We calculated the formation energy, density and mean nearest-neighbour distance of 11 crystals that contain molybdenum with LDA, using the unnamed plane-wave code, and the results are collected in the following table.

| crystal | structure | formation energy (eV/atom) | density (g/cm³) | mean nearest-neighbour distance (Å) |
|---|---|---|---|---|
| Al10WMo | P312 | -0.211 | 5.137 | 2.714 |
| Mo5Ge3 | I4/mcm | -0.179 | 9.976 | 2.527 |
| Hf4W3MoSi8 | Pm | -0.443 | 10.961 | 2.498 |
| Re3MoTe4S4 | R3m | -0.557 | 8.663 | 2.470 |
| Mo4TeSe4S3 | P3m1 | -0.788 | 6.745 | 2.461 |
| WMoSe2S2 | P3m1 | -0.863 | 7.638 | 2.426 |
| W3MoN4 | Pmn2_1 | -0.556 | 14.817 | 2.150 |
| WMo3N4 | P-6m2 | -0.738 | 11.307 | 2.139 |
| Sr2TiMoO6 | I4/m | -3.180 | 5.880 | 2.087 |
| Co2MoB4 | Immm | -0.492 | 7.756 | 1.908 |
| CaMoO4 | I4_1/a | -2.853 | 4.555 | 1.872 |

Among the crystals considered, Mo5Ge3 has the highest formation energy (-0.179 eV/atom) and Sr2TiMoO6 the lowest (-3.180 eV/atom). For most of the crystals, a larger mean nearest-neighbour distance goes together with a higher formation energy. An exception is Mo4TeSe4S3: its mean nearest-neighbour distance (2.461 Å) is larger than that of Co2MoB4 (1.908 Å), yet its formation energy (-0.788 eV/atom) is lower than that of Co2MoB4 (-0.492 eV/atom). A further exception is found for WMoSe2S2 and WMo3N4. Although WMoSe2S2 has the larger mean nearest-neighbour distance (2.426 Å against 2.139 Å), its formation energy is lower than that of WMo3N4 (-0.863 eV/atom against -0.738 eV/atom). A slight underestimate of the volume is usual for LDA, and the densities are correspondingly slightly overestimated.